Calculated mean nearest-neighbour distance and formation energy for crystals that contain hafnium

In this exercise we look at 19 crystals that contain hafnium. For each one, the mean nearest-neighbour distance and formation energy were calculated with PBE, using VASP.

```
crystal               mean nearest-neighbour distance (Å)  formation energy (eV/atom)
Sr3ZrHf2O9 (P4/mmm)                                 2.243                       -3.34
BaCaHfTiO6 (F-43m)                                  2.167                       -3.19
HfTi3O8 (Immm)                                      1.975                       -3.15
Hf3SnO8 (I-42m)                                     2.043                       -3.02
HfNb2WO8 (Pmmm)                                     2.033                       -2.48
HfTiPb2O6 (R3m)                                     2.073                       -2.44
ZrHfGe2O6 (P4/mmm)                                  2.221                       -2.12
HfMo2SnO8 (P-4m2)                                   2.124                       -2.06
Ba2ZrHfSe6 (P-3m1)                                  2.867                       -1.61
Zr2HfCN2 (C2/c)                                     2.285                       -1.54
HfN (wurtzite)                                      2.121                       -1.31
Hf6TaC7 (C2/m)                                      2.292                       -0.98
Hf3Al3C5 (P6_3/mmc)                                 2.134                       -0.65
CsRbHf2Cu2N4 (I-42m)                                2.296                       -0.57
Hf6TaSi7 (C2/m)                                     2.641                       -0.49
HfVMoSi6 (P2)                                       2.533                       -0.45
Hf2NbVSi4 (Pmmm)                                    2.631                       -0.34
ZrHfMo2Si4 (Pmm2)                                   2.612                       -0.32
HfZn2 (cubic Laves)                                 2.747                       -0.20
```

Reading down the formation energy column, HfZn2 has the highest value at -0.20 eV/atom, and Sr3ZrHf2O9 has the lowest at -3.34 eV/atom. There is a clear tendency here: where the formation energy is higher, the mean nearest-neighbour distance is usually larger too. An exception appears with HfTiPb2O6 and Sr3ZrHf2O9. Although HfTiPb2O6 has the higher formation energy (-2.44 eV/atom against -3.34 eV/atom), its mean nearest-neighbour distance of 2.073 Å is smaller than the 2.243 Å of Sr3ZrHf2O9. CsRbHf2Cu2N4 and Ba2ZrHfSe6 also go against the tendency. The formation energy of CsRbHf2Cu2N4 is higher (-0.57 eV/atom versus -1.61 eV/atom), and still the mean nearest-neighbour distance of CsRbHf2Cu2N4, at 2.296 Å, is smaller than that of Ba2ZrHfSe6, at 2.867 Å. The mean formation energy is -2.73 eV/atom for the 8 crystals that contain oxygen and -0.77 eV/atom for those that do not.